**Mean nearest-neighbour distance and density for a set of crystals that contain iridium**

Calculations with PBEsol in Quantum ESPRESSO 7.5 gave the mean nearest-neighbour distance and density of 15 crystals that contain iridium, which are collected in this table.

\begin{tabular}{lrrr}
\hline
crystal & structure & mean nearest-neighbour distance (Å) & density (g/cm³) \\
\hline
GaIr & CsCl type & 2.61 & 15.826 \\
Ir3RuO8 & Immm & 1.95 & 10.632 \\
NiIrSi & half-Heusler & 2.38 & 11.205 \\
GaIrO4 & I4\_1md & 1.93 & 8.758 \\
IrMo3 & Pm-3n & 2.54 & 13.252 \\
RhIrO4 & Pmn2\_1 & 1.94 & 9.518 \\
LaIr3 & R-3m & 2.74 & 16.374 \\
MnIrS4 & P2\_1/c & 2.23 & 7.539 \\
Co2RhIr & P3m1 & 2.49 & 13.892 \\
TiIrW2O8 & Cmm2 & 1.94 & 9.362 \\
AlPd2Ir2As & P4mm & 2.42 & 12.606 \\
Ni3IrRu4 & Fmm2 & 2.55 & 12.876 \\
Al3CoNiIr & P3m1 & 2.48 & 8.833 \\
AgIr3 & Cmmm & 2.71 & 19.528 \\
CoIrSi4 & P4/mmm & 2.33 & 7.303 \\
\hline
\end{tabular}

The mean nearest-neighbour distance tended to follow the density. Crystals whose density was higher generally showed a larger mean nearest-neighbour distance. RhIrO4 and CoIrSi4 went against this. With a density of 9.518 g/cm³, RhIrO4 exceeded CoIrSi4, at 7.303 g/cm³, yet the mean nearest-neighbour distance of RhIrO4 was 1.94 Å and thus smaller than the 2.33 Å of CoIrSi4.

The largest mean nearest-neighbour distance in the table, 2.74 Å, was found for LaIr3. The smallest, 1.93 Å, was found for GaIrO4. A pair with nearly equal density was GaIrO4, at 8.758 g/cm³, and Al3CoNiIr, at 8.833 g/cm³. The mean nearest-neighbour distance was 1.93 Å for the first and 2.48 Å for the second.